Using PET-OMAD-S as implemented in UPET, we computed the mean nearest-neighbour distance and density of 17 crystals that contain ruthenium. The table below summarizes these values.

| crystal | structure | mean nearest-neighbour distance (Å) | density (g/cm³) |
|---|---|---|---|
| Pt2Ru2Si3Ge | Pm | 2.4194 | 10.9 |
| Al4RuOs | C2/m | 2.5837 | 8.1 |
| Pt3Ru5 | Pmm2 | 2.6612 | 16.2 |
| CuRu | P4/mmm | 2.5303 | 10.8 |
| Co2NiRuSi8 | Cm | 2.3120 | 5.3 |
| IrRu3 | Imm2 | 2.6392 | 15.3 |
| RuB2 | Pmmn | 1.9281 | 7.7 |
| RuSiO4 | Cmmm | 1.8102 | 5.9 |
| Cu3Ru | P4/mmm | 2.5301 | 10.1 |
| Hf2NiRu | P4/mmm | 2.7487 | 13.3 |
| AlAg2Ru2As | P4mm | 2.4899 | 8.8 |
| Al2RuB6 | R-3m | 1.9388 | 4.8 |
| LaRu2As2 | I4/mmm | 2.5941 | 8.9 |
| NiRu5Si3Ge3 | Imm2 | 2.5250 | 9.4 |
| RuMoSi | half-Heusler | 2.4901 | 7.9 |
| AgRu | CsCl type | 2.6827 | 11.7 |
| AlRu3 | Pm-3n | 2.4628 | 10.0 |

The largest mean nearest-neighbour distance in the table belongs to Hf2NiRu (2.7487 Å), and the smallest belongs to RuSiO4 (1.8102 Å). There is a broad tendency for the mean nearest-neighbour distance to be larger in crystals whose density is higher. Compare Pt2Ru2Si3Ge with Al4RuOs. The density is higher for Pt2Ru2Si3Ge (10.9 g/cm³ against 8.1 g/cm³), but the mean nearest-neighbour distance of Pt2Ru2Si3Ge is smaller (2.4194 Å against 2.5837 Å).